**Calculated electronic permittivity, Debye temperature and lattice parameter a for crystals with the cubic perovskite structure**

For this comparison I took 8 crystals with the cubic perovskite structure and calculated their electronic permittivity, Debye temperature and lattice parameter a with PBEsol, using Quantum ESPRESSO.

| crystal | electronic relative permittivity | elastic Debye temperature (K) | a (Å) |
|---|---|---|---|
| NaZnF3 | 2.26 | 410.71 | 3.994 |
| BaZrO3 | 4.94 | 536.84 | 4.185 |
| BaSnO3 | 5.02 | 503.09 | 4.128 |
| CsCaH3 | 3.67 | 318.11 | 4.537 |
| CsCaF3 | 2.40 | 331.78 | 4.491 |
| CaTiO3 | 6.27 | 780.44 | 3.842 |
| CaZrO3 | 4.68 | 621.99 | 4.095 |
| SrTiO3 | 6.30 | 692.27 | 3.893 |

The lattice parameters a range from 3.842 Å for CaTiO3 up to 4.537 Å for CsCaH3. I see a general tendency for the lattice parameter a to be smaller when the Debye temperature is higher. It is a tendency, not a law. The rule does not hold for BaZrO3 compared with NaZnF3. Its Debye temperature is higher (536.84 K versus 410.71 K), but its lattice parameter a is larger (4.185 Å versus 3.994 Å). Splitting the table in two, I get a mean lattice parameter a of 4.029 Å for the 5 crystals that contain oxygen and of 4.341 Å for the rest.